**Crystals that contain selenium: calculated minimum direct gaps**

For 13 crystals that contain selenium, the minimum direct gaps were calculated with GPAW 26.7.0 at the HSE06@PBE level. The results are given in the table. The crystal structures had been relaxed beforehand with PBE. Unlike the other quantities, the mean atomic mass follows from the composition alone and was not obtained from the calculations.

| crystal | structure | minimum direct gap (eV) | mean atomic mass (u) |
|---|---|---|---|
| CdPbTeSe | Pmm2 | 1.80 | 132 |
| ZnSn5Se6 | R3 | 1.27 | 94 |
| Na3Ag3Au2Se4 | Cm | 1.36 | 92 |
| LaNbSe4 | I4_1/a | 1.79 | 91 |
| Mg2Cd2HgSe5 | P3m1 | 0.99 | 87 |
| Zn4Te2SeS | Cm | 1.77 | 78 |
| ZnSe | P6_422 | 1.36 | 72 |
| Na3TaSe4 | I-43m | 2.58 | 71 |
| K2ZrZnSe4 | F-43m | 2.02 | 69 |
| Mg3Zn4CdSe8 | Pm | 2.31 | 67 |
| Mg6Te2SeS3 | P31m | 2.73 | 48 |
| Mg4TeSeS2 | P3m1 | 2.06 | 46 |
| Li8Se3O | Pm-3m | 3.35 | 26 |

The minimum direct gap ranges from 0.99 eV for Mg2Cd2HgSe5 to 3.35 eV for Li8Se3O. A tendency is observed for the mean atomic mass to be lower where the minimum direct gap is larger.

Not every pair fits. For CdPbTeSe the minimum direct gap is 1.80 eV and the mean atomic mass is 132 u. For Mg2Cd2HgSe5 they are 0.99 eV and 87 u. The mean atomic mass of CdPbTeSe is higher, although its minimum direct gap is larger. The minimum direct gap of CdPbTeSe, 1.80 eV, is close to that of Zn4Te2SeS, 1.77 eV. The mean atomic mass, however, is 132 u for CdPbTeSe and 78 u for Zn4Te2SeS.